**Survey of crystals of space group P4mm that contain oxygen with respect to minimum optical phonon frequency and refractive index**

Calculations with LDA in VASP were carried out for 10 crystals of space group P4mm that contain oxygen. The table gives the resulting minimum optical phonon frequency and refractive index.

```
crystal    min. optical phonon at Γ (cm⁻¹)  long-wavelength refractive index
ZrTiSn2O6                           -74.56                             2.673
ZrTiPb2O6                           -30.40                             2.614
NaTi2BiO6                            51.51                             2.476
KNbO3                               -91.95                             2.448
SnPbO3                              -63.57                             2.417
Ba2ZrTiO6                          -260.92                             2.389
Sr2HfTiO6                          -111.03                             2.239
MgSnO3                             -138.84                             2.039
MgZrO3                               43.67                             2.005
MgHfO3                               59.49                             1.982
```

Sorting the crystals by refractive index does not bring out any consistent trend in the minimum optical phonon frequency. The highest minimum optical phonon frequency in the table belongs to MgHfO3 (59.49 cm⁻¹), the lowest to Ba2ZrTiO6 (-260.92 cm⁻¹).

Negative entries in the phonon frequency table represent imaginary frequencies. Their presence means the structure is not stable in the form considered.